The minimum direct gaps given here for 7 crystals that contain selenium are calculated values (SCAN, VASP 6.6.1). The calculations used crystal structures that had been relaxed with PBE. Values of the mean atomic mass were obtained from the formula, not from the calculations.

| crystal | structure | minimum direct gap (eV) | mean atomic mass (u) |
|---|---|---|---|
| In8Te6SeS | Cmm2 | 0.28 | 112.2 |
| PbSe | rock salt | 0.67 | 143.1 |
| HgSe | P3_221 | 1.19 | 139.8 |
| Sn3Se2O4 | C2 | 1.24 | 64.2 |
| InSe | Pnnm | 1.45 | 96.9 |
| Mg4TeSe3 | R3m | 2.07 | 57.7 |
| Mg6Te2SeS3 | P31m | 2.49 | 48.0 |

With some exceptions, the crystals with a higher mean atomic mass are those with a smaller minimum direct gap. PbSe and In8Te6SeS do not follow this trend. PbSe has the higher mean atomic mass (143.1 u against 112.2 u), but its minimum direct gap is larger (0.67 eV against 0.28 eV). The largest minimum direct gap in the table is found for Mg6Te2SeS3, with 2.49 eV. The smallest minimum direct gap is that of In8Te6SeS, with 0.28 eV.